**The shear modulus and transverse speed of sound of crystals that contain tellurium**

This section treats 16 crystals that contain tellurium. The table gives their shear modulus and transverse speed of sound, each computed with PBE in VASP. Not every crystal in this set is known to be makeable, since calculations of this kind do not decide the question. Some exist only on paper.

| crystal | shear modulus (GPa) | transverse speed of sound (km/s) |
|---|---|---|
| Ba2Te3 (I4_1md) | 9.2 | 1.29 |
| CdHg4Te5 (I-4m2) | 12.9 | 1.36 |
| CdHg2Te2Se (P3m1) | 13.0 | 1.38 |
| Cd3Hg2Te5 (R3m) | 12.6 | 1.42 |
| Cd4Te3S (P-43m) | 13.6 | 1.59 |
| Cd4TeSe3 (P-43m) | 14.5 | 1.64 |
| Cd4Te2SeS (Pmm2) | 14.4 | 1.64 |
| Cd3TeSeS (P3m1) | 14.2 | 1.65 |
| NbTe4 (P4/mcc) | 20.5 | 1.76 |
| ZnCd3Te2SeS (Pmm2) | 16.3 | 1.76 |
| In2TeSe (P4/mmm) | 21.2 | 1.83 |
| SiTeS (I2_12_12_1) | 13.6 | 1.96 |
| Zn3CdTe2Se2 (Cmm2) | 21.1 | 1.99 |
| Mg6Te3Se2S (P-62m) | 23.2 | 2.33 |
| Zn3TeS2 (I-4m2) | 27.6 | 2.44 |
| TiRuTe (half-Heusler) | 54.0 | 2.60 |

The table shows a general tendency for the shear modulus to rise as the transverse speed of sound rises. SiTeS and Cd4TeSe3 depart from the trend. With a transverse speed of sound of 1.96 km/s, SiTeS exceeds Cd4TeSe3 (1.64 km/s), yet the shear modulus of SiTeS, 13.6 GPa, is lower than that of Cd4TeSe3, 14.5 GPa. The transverse speed of sound spans a range from 1.29 km/s for Ba2Te3 to 2.60 km/s for TiRuTe.